For each of 11 crystals with the Heusler structure that contain tin the table gives maximum atomic spin moment and volume per atom from PBEsol calculations run in Quantum ESPRESSO 7.5.

| crystal | max. spin moment of an atom (μB) | volume per atom (Å³) |
|---|---|---|
| FeRu2Sn | 3.146 | 14.51 |
| FeCo2Sn | 2.920 | 12.86 |
| ZrCo2Sn | 1.084 | 14.90 |
| Ni2MoSn | 0.649 | 13.84 |
| MnNi2Sn | 3.437 | 13.24 |
| TiCo2Sn | 1.057 | 13.54 |
| FeRh2Sn | 3.124 | 14.68 |
| CoAu2Sn | 1.475 | 16.64 |
| VCo2Sn | 1.069 | 13.05 |
| CoAg2Sn | 1.425 | 16.46 |
| CoCu2Sn | 0.978 | 13.30 |

CoAu2Sn has the largest volume per atom in the table (16.64 Å³), and FeCo2Sn has the smallest volume per atom (12.86 Å³). The table shows no clear relation between volume per atom and maximum atomic spin moment. MnNi2Sn and CoCu2Sn have nearly the same volume per atom (13.24 Å³ and 13.30 Å³) but clearly different maximum atomic spin moments (3.437 μB and 0.978 μB).